Crystals of space group Cc compared by band gaps

Using GPAW 26.7.0 with HSE06@PBE, we computed the band gaps of 13 crystals of space group Cc. The table summarizes the results. Prior to these calculations, each structure was relaxed using r2SCAN. No calculation is needed for the mean atomic mass, which the formula fixes.

| crystal | band gap (eV) | mean atomic mass (u) |
|---|---|---|
| SiGeO4 | 6.6 | 27.45 |
| Si3Ge3N8 | 5.0 | 29.59 |
| Si5GeP8 | 1.2 | 32.92 |
| MgInSiN3 | 3.3 | 34.87 |
| SnSiO4 | 4.9 | 35.13 |
| MgZn3O4 | 3.1 | 35.56 |
| AlGaS3 | 3.3 | 38.58 |
| YNbCd2O6 | 4.1 | 50.26 |
| WSnO5 | 3.5 | 54.65 |
| AlGa2As3 | 1.7 | 65.20 |
| AgHgPS3 | 1.9 | 72.60 |
| AlIn3As4 | 0.8 | 83.89 |
| AlGaInSb3 | 0.9 | 96.13 |

Of all entries, SiGeO4 has the largest band gap, at 6.6 eV, and AlIn3As4 the smallest, at 0.8 eV. On the whole, entries whose band gap is larger show a lower mean atomic mass. WSnO5 runs against this trend: its band gap is larger than that of Si5GeP8 (3.5 eV against 1.2 eV), yet its mean atomic mass, at 54.65 u, is higher than the 32.92 u of Si5GeP8. Averaged over the 5 entries that contain oxygen, the band gap is 4.4 eV. For the rest it is 2.3 eV.